The table summarizes the minimum direct gaps computed for 8 crystals that contain scandium, using the G0W0@PBE method as implemented in VASP. All calculations were carried out on structures previously relaxed with PBE. The mean atomic mass is not a calculated result but follows directly from the chemical formula.

```
crystal             mean atomic mass (u)  minimum direct gap (eV)
Sc2GaInN4 (Cmmm)                      41                    0.826
SrSc2HfO6 (P4/mmm)                    45                    2.709
LaScO3 (P3m1)                         46                    5.513
Sc2AlInN4 (Cmmm)                      36                    1.803
LaScTa2O8 (P2)                        56                    5.754
Sc3GaN4 (Cmmm)                        33                    1.435
ScInCu2O4 (P-3m1)                     44                    2.001
YScGa4N6 (Cm)                         41                    3.559
```

The upper end of the minimum direct gap range is occupied by LaScTa2O8 (5.754 eV) and the lower end by Sc2GaInN4 (0.826 eV). In most cases, the minimum direct gap is larger where the mean atomic mass is higher.

One counterexample is found in Sc2GaInN4, whose mean atomic mass is higher than that of Sc2AlInN4 (41 u against 36 u) while its minimum direct gap is smaller (0.826 eV against 1.803 eV). Averaged over the 3 crystals that contain indium, the minimum direct gap amounts to 1.543 eV. The average over the rest of the table is 3.794 eV.